Numerical experiment: minimum direct gap and lattice parameter a of crystals of space group R-3m that contain tellurium

The following table gives the minimum direct gap and lattice parameter a of 7 crystals of space group R-3m that contain tellurium. The values are results of r2SCAN+rVV10 calculations carried out in VASP 6.6.1.

| crystal | minimum direct gap (eV) | a (Å) |
|---|---|---|
| AlSiTe | 1.6 | 3.9934 |
| Pb4Bi2Te2S5 | 0.6 | 4.2286 |
| Bi2Te2Se | 0.5 | 4.3086 |
| PbSb2Te4 | 0.5 | 4.3677 |
| Pb4Sb2Te2S5 | 0.4 | 4.1858 |
| Pb4As2Te2S5 | 0.4 | 4.0762 |
| Pb4P2Te2S5 | 0.3 | 4.0145 |

Whether the lattice parameter a is high or low tells little about the minimum direct gap of these crystals. Each step down the group gives a higher value of lattice parameter a: Pb4P2Te2S5 4.0145 Å, Pb4As2Te2S5 4.0762 Å, Pb4Sb2Te2S5 4.1858 Å, Pb4Bi2Te2S5 4.2286 Å.